The table gives calculated densities of states near the Fermi level for 18 crystals of space group C2/m. The calculations were done in VASP at the r2SCAN level. The geometries were relaxed first, using PBE, and then kept fixed for these calculations. Unlike the other columns, the mean atomic mass is taken from the formula and not from the calculations.

| crystal | DOS within 0.2 eV of the Fermi level (states/eV per atom) | mean atomic mass (u) |
|---|---|---|
| W2Mo | 0.453 | 155 |
| In2Ag3Bi2 | 0.347 | 139 |
| Ta2H | 0.499 | 121 |
| TiIn6W | 0.480 | 115 |
| PdTeSe | 0.433 | 104 |
| NiCu2Pt | 0.586 | 95 |
| In2Ni3Sb2 | 0.458 | 93 |
| ZrHf2WC4 | 0.287 | 85 |
| Hf2TaNbC4 | 0.288 | 85 |
| TiGa6W | 0.223 | 81 |
| Ag2GePbS4 | 0.288 | 78 |
| Sr2ZrAs4C | 0.475 | 72 |
| NiCu5 | 0.380 | 63 |
| TiAl6W | 0.196 | 49 |
| V2NiS4 | 0.699 | 41 |
| Al5Ag | 0.327 | 40 |
| Zr2Ti3N5 | 0.409 | 40 |
| V2H | 0.703 | 34 |

The density of states near the Fermi level and the mean atomic mass do not seem to be connected in any clear way here. W2Mo and In2Ni3Sb2 have nearly the same density of states near the Fermi level (0.453 states/eV per atom and 0.458 states/eV per atom), but their mean atomic masses are clearly different (155 u and 93 u).